# Computed Debye temperature and minimum optical phonon frequency of crystals of space group I4/mmm that contain sulfur

The table below contains 8 crystals of space group I4/mmm that contain sulfur. For each of them it gives the Debye temperature and minimum optical phonon frequency, which were calculated with PET-OMat-S using UPET 0.3.1.

| crystal | elastic Debye temperature (K) | min. optical phonon at Γ (cm⁻¹) |
|---|---|---|
| Hg5Te4S | 142.39 | -55 |
| Cu2PbS2 | 152.37 | -42 |
| Sn5Te4S | 197.99 | -100 |
| K6SeS2 | 207.30 | 52 |
| Sr2MnS4 | 277.87 | -50 |
| SrCu2S2 | 293.18 | 78 |
| Na6SeS2 | 298.85 | 74 |
| Li6SeS2 | 485.07 | 115 |

Of all crystals in the table, Li6SeS2 has the highest minimum optical phonon frequency (115 cm⁻¹) and Sn5Te4S the lowest (-100 cm⁻¹). The Debye temperature and the minimum optical phonon frequency tend to go together in this table: a higher Debye temperature usually comes with a higher minimum optical phonon frequency.

Sn5Te4S and Hg5Te4S go against this tendency. The Debye temperature of Sn5Te4S (197.99 K) is higher than that of Hg5Te4S (142.39 K), yet its minimum optical phonon frequency (-100 cm⁻¹) is lower than the minimum optical phonon frequency of Hg5Te4S (-55 cm⁻¹). For the 3 crystals in the table that contain selenium, the minimum optical phonon frequency averages 80 cm⁻¹, while the remaining crystals average -34 cm⁻¹. The table follows the common convention of listing imaginary phonon frequencies as negative numbers. Any structure with one of these is not stable in its present form.